**Crystals that contain rubidium and their calculated volume per atom, elastic constant C44 and shear modulus**

Calculations with PET-MAD-S 1.6 in UPET have given us the volume per atom, elastic constant C44 and shear modulus of 9 crystals that contain rubidium, which are set out in the table below. Unlike the other columns, the mean atomic mass was not calculated but taken from the formula of each crystal.

```
crystal,volume per atom (Å³),mean atomic mass (u),C44 (GPa),shear modulus (GPa)
RbWN2F (P4/mmm),13.563,63.26,87.9,114.3
Rb2CaZnF6 (P4/mmm),15.786,39.04,25.7,31.6
CsRbF2 (R-3m),24.639,64.09,17.6,12.2
Rb4TiPtF12 (P-3m1),16.058,45.16,15.5,16.2
Rb2Mg2SbP (P4mm),30.155,62.05,13.3,18.1
RbZnBi (P4/nmm),33.122,119.94,10.2,11.8
RbYCdN2 (P-4m2),23.715,62.96,6.4,21.0
Rb5ICl4 (P4/mmm),37.936,69.60,4.5,6.9
RbI3 (I4/mmm),43.325,116.54,1.9,4.2
```

On the whole, crystals with a larger volume per atom tend to have a lower elastic constant C44, although the trend is not without exceptions. This tendency does not hold everywhere. Rb2Mg2SbP has a larger volume per atom than RbYCdN2 (30.155 Å³ against 23.715 Å³), yet its elastic constant C44 of 13.3 GPa is higher than the 6.4 GPa of RbYCdN2. Among these crystals, RbWN2F has the highest elastic constant C44, at 87.9 GPa, while RbI3 has the lowest, at 1.9 GPa.